The table lists the density of states near the Fermi level and work function of 19 films with (111) faces, which we calculate with PBE in SIESTA 5.4.2. We use crystal structures that were previously relaxed with PBEsol.

```
crystal        crystal structure                     film  DOS within 0.2 eV of the Fermi level (states/eV per atom)  work function (eV)
Pd2Pt(111)                     –  13 Å, Pt at the surface                                                      2.160               5.798
Ti2Ni(111)          antifluorite                   13.3 Å                                                      1.649               2.261
CoSi2(111)              fluorite                    6.1 Å                                                      0.574               5.021
Sc9Al2In(111)                  –   8 Å, Al at the surface                                                      1.496               3.171
AuPd2(111)                     –  13 Å, Au at the surface                                                      1.305               5.282
Pd(111)                      fcc                    8.9 Å                                                      2.215               5.191
Au(111)                      fcc                   18.8 Å                                                      0.276               5.072
La3H4Br2(111)                  –  10 Å, Br at the surface                                                      0.275               4.313
HfAl3(111)            Cu3Au type                   21.1 Å                                                      0.396               4.156
Mg2Sc9In(111)                  –   8 Å, Mg at the surface                                                      1.740               3.108
LaH2(111)                      –   10 Å, H at the surface                                                      0.201               2.364
W(111)                       bcc                   14.6 Å                                                      0.437               3.681
La3H4I2(111)                   –   10 Å, I at the surface                                                      0.278               4.132
Rb2WCl6(111)               Fm-3m                   11.4 Å                                                      1.251               3.744
AlPt3(111)            Cu3Au type                    8.9 Å                                                      0.868               5.105
Fe3Ni(111)            Cu3Au type                    6.0 Å                                                      1.084               4.693
Pd2Ru(111)                     –  13 Å, Ru at the surface                                                      1.645               5.100
InAg3(111)            Cu3Au type                    9.6 Å                                                      0.393               4.274
NiSi2(111)              fluorite                    9.3 Å                                                      0.332               4.455
```

Knowing the density of states near the Fermi level of a crystal here says little about its work function. Ti2Ni(111) and Pd2Ru(111) have nearly the same density of states near the Fermi level (1.649 states/eV per atom and 1.645 states/eV per atom), but their work function differs clearly (2.261 eV against 5.100 eV).